Here are 11 crystals of three elements with their maximum atomic spin moment and density of states near the Fermi level. None of these numbers were measured. They come from RPBE calculations run in SIESTA. Before these calculations, the structures had been relaxed with PBE.

| crystal | structure | max. spin moment of an atom (μB) | DOS within 0.2 eV of the Fermi level (states/eV per atom) |
|---|---|---|---|
| MnNi2Sn | Heusler | 3.77 | 0.61 |
| Fe3Co2Ni | Cmmm | 2.83 | 0.93 |
| FeCo2Pd2 | I4/mmm | 2.77 | 0.83 |
| MnCo2Ni | Pmm2 | 2.72 | 1.39 |
| FeRuP | Amm2 | 2.63 | 0.85 |
| Fe2CoNi | R3m | 2.61 | 1.09 |
| ZrCrRu2 | P4/mmm | 2.50 | 1.05 |
| Hf2CrN3 | P-3m1 | 2.13 | 0.32 |
| TiZnSn | P6_3/mmc | 0.85 | 0.72 |
| TiTaCo | P3m1 | 0.66 | 1.43 |
| CaIrO3 | Cmcm | 0.29 | 0.60 |

At the top for maximum atomic spin moment stands MnNi2Sn, with 3.77 μB. At the bottom stands CaIrO3, with 0.29 μB. In this set, the density of states near the Fermi level does not track the maximum atomic spin moment. The two seem unrelated. By maximum atomic spin moment, FeCo2Pd2 and MnCo2Ni are almost twins, at 2.77 μB and 2.72 μB. By density of states near the Fermi level they are not. It is 0.83 states/eV per atom for FeCo2Pd2 and 1.39 states/eV per atom for MnCo2Ni.